The maximum atomic spin moment, maximum gap near the Fermi level and substitution energy of 9 point defects in crystals that contain titanium are collected here. Each value is the result of a calculation with PBE in VASP 6.6.1.

```
crystal    crystal structure                      defect  max. spin moment of an atom (μB)  max. gap near the Fermi level (eV)  substitution energy (eV)
La2Ti2O7               Fd-3m  Ce-doped, cell of 44 atoms                              0.82                                2.76                       0.3
LaTi2TaO8              I-4m2  Ga-doped, cell of 36 atoms                              0.08                                2.73                       5.8
ZrHf2TiO8               Pmm2   N-doped, cell of 24 atoms                              0.52                                1.90                       5.3
SrTiO3                   R3m  Bi-doped, cell of 35 atoms                              0.19                                1.34                       8.3
TiSi2O6                   C2   P-doped, cell of 36 atoms                              0.36                                1.34                       6.0
BaSrTi2O6               P4mm   V-doped, cell of 30 atoms                              0.82                                1.01                       2.3
Sr2HfTiO6               I4/m   P-doped, cell of 40 atoms                              0.31                                0.93                       7.3
BaTiO3                  Amm2   P-doped, cell of 30 atoms                              0.33                                0.78                       6.6
TiFeO3                   R3c  Ge-doped, cell of 40 atoms                              3.49                                0.30                       0.8
```

Ge-doped TiFeO3 has the largest maximum atomic spin moment in the table, 3.49 μB. The smallest maximum atomic spin moment belongs to Ga-doped LaTi2TaO8, at 0.08 μB. There is a broad trend in the table. A higher substitution energy tends to go with a smaller maximum atomic spin moment, though not in every case. Not every crystal fits. P-doped Sr2HfTiO6 has the higher substitution energy (7.3 eV, against 5.8 eV for Ga-doped LaTi2TaO8) but the larger maximum atomic spin moment (0.31 μB, against 0.08 μB).

These energies are for neutral defects. The pure elements serve as the source and sink of atoms.